The table holds volume per atom, density and formation energy for 15 crystals of two elements. The values come from PBEsol calculations run in Quantum ESPRESSO 7.5.

| crystal | structure | volume per atom (Å³) | density (g/cm³) | formation energy (eV/atom) |
|---|---|---|---|---|
| PtRu5 | Pmmn | 13.565 | 14.290 | 0.007 |
| TlH3 | ReO3 type | 14.788 | 5.822 | 0.512 |
| WS3 | ReO3 type | 24.920 | 4.665 | -0.046 |
| Cu4Ru | R-3m | 11.879 | 9.932 | 0.133 |
| CuMo2 | P-3m1 | 14.305 | 9.884 | 0.376 |
| ZnTe | P6_3mc | 27.935 | 5.736 | -0.388 |
| TiMo3 | Fm-3m | 15.237 | 9.147 | -0.128 |
| InAg3 | Fm-3m | 17.615 | 10.332 | -0.054 |
| W3Sb7 | Im-3m | 21.831 | 10.678 | 0.145 |
| Hf2O | CdI2 type | 14.994 | 13.769 | -1.821 |
| HfSi2 | Cmcm | 15.917 | 8.160 | -0.660 |
| K3Ag | Cu3Au type | 44.402 | 2.105 | 0.182 |
| Cu3Rh | Cmme | 12.180 | 10.005 | 0.123 |
| Hg2Pt | P4/mmm | 21.728 | 15.190 | -0.098 |
| Ti8N5 | P-4m2 | 11.312 | 5.115 | -1.617 |

Knowing the density of a crystal in this table says little about its volume per atom. To get the density in g/cm³, divide the mean atomic mass (in u) by the volume per atom (in Å³) and multiply by 1.6605. The 3 crystals that contain copper have a mean volume per atom of 12.788 Å³, the others one of 20.354 Å³.